Calculations with PET-OMAD-S in UPET supplied the Young's modulus and Debye temperature of the 8 crystals that contain molybdenum shown in the table.

\begin{tabular}{lrrr}
\hline
crystal & structure & Young's modulus (GPa) & elastic Debye temperature (K) \\
\hline
Mo2Si3Ge & Amm2 & 358 & 633.21 \\
W3Mo5N8 & C2/m & 519 & 638.70 \\
Ti3Mo4 & C2/m & 137 & 335.04 \\
W2Mo5 & C2/m & 268 & 372.21 \\
Pd5Mo & P-62m & 195 & 336.79 \\
Zr2MoC2N & P3m1 & 371 & 645.39 \\
TiNb2Mo3N6 & P3m1 & 481 & 735.00 \\
TaMoN2 & P4/mmm & 257 & 425.68 \\
\hline
\end{tabular}

On the whole, the Young's modulus increases with the Debye temperature, though the trend admits exceptions. Take Zr2MoC2N and W3Mo5N8. The Debye temperature of Zr2MoC2N is higher, 645.39 K against 638.70 K, but its Young's modulus, 371 GPa, is lower than that of W3Mo5N8, 519 GPa. Although their Debye temperature is almost equal (633.21 K for Mo2Si3Ge, 638.70 K for W3Mo5N8), the two crystals differ markedly in Young's modulus, with 358 GPa and 519 GPa.